Computed maximum shift of a host atom and outward shift of the neighbours of point defects in crystals that contain oxygen

Below are maximum shift of a host atom and outward shift of the neighbours for 7 point defects in crystals that contain oxygen. Every value comes from PBE calculations done in VASP 6.6.1.

| crystal | crystal structure | defect | max. shift of a host atom (Å) | mean outward shift of neighbours (Å) |
|---|---|---|---|---|
| SiO2 | C2 | O vacancy (site 3 of 5), cell of 23 atoms | 0.387 | −0.2 |
| MgGa4CdO8 | F-43m | O vacancy (next to 1 Cd and 3 Ga), cell of 27 atoms | 0.598 | −0.1 |
| TaNbO5 | Pmc2_1 | Nb-on-Ta antisite, cell of 28 atoms | 0.020 | 0.0 |
| YClO | P4/nmm | O vacancy, cell of 23 atoms | 0.040 | 0.0 |
| HfWO4 | P4/mmm | Hf-on-W antisite, cell of 24 atoms | 0.043 | 0.0 |
| SiGeSn2O8 | Cmmm | Sn vacancy, cell of 23 atoms | 0.379 | 0.1 |
| LaYTa2O8 | P2 | Ta vacancy (site 2 of 2), cell of 23 atoms | 0.854 | 0.4 |

Range of maximum shift of a host atom: from 0.020 Å for the Nb-on-Ta antisite in TaNbO5 up to 0.854 Å for the Ta vacancy in LaYTa2O8. No clear relation between maximum shift of a host atom and outward shift of the neighbours shows up in this table.